Effective electron mass and maximum zone-centre phonon frequency without LO shift across crystals of space group R3m

What this table holds is the effective electron mass and maximum zone-centre phonon frequency without LO shift of 9 crystals of space group R3m. None of it is measured: every value comes from rev-vdW-DF2 calculations run in VASP 6.6.1.

| crystal | electron mass (mₑ) | max. phonon at Γ, no LO shift (cm⁻¹) |
|---|---|---|
| In2SeS | 0.10 | 259.3 |
| GaInS2 | 0.15 | 318.2 |
| CdPbSeS | 0.21 | 202.8 |
| GaBAsP | 0.31 | 698.5 |
| Bi2SeO2 | 0.33 | 343.5 |
| AgPO3 | 0.43 | 1166.6 |
| ZnSnS2 | 0.43 | 339.4 |
| MoSe2 | 0.59 | 340.7 |
| LiPO3 | 0.71 | 1238.6 |

The effective electron mass and the maximum zone-centre phonon frequency without LO shift go the same way on the whole, in that the larger the one, the higher the other, as a rule rather than without fail. Compare ZnSnS2 with GaBAsP. The effective electron mass is larger for ZnSnS2 (0.43 mₑ against 0.31 mₑ), but the maximum zone-centre phonon frequency without LO shift of ZnSnS2 is lower (339.4 cm⁻¹ against 698.5 cm⁻¹). If you split the table, the 3 crystals that contain phosphorus come to a mean maximum zone-centre phonon frequency without LO shift of 1034.6 cm⁻¹, and the rest to 300.6 cm⁻¹. Of all the crystals here, the maximum zone-centre phonon frequency without LO shift is highest for LiPO3 (1238.6 cm⁻¹) and lowest for CdPbSeS (202.8 cm⁻¹).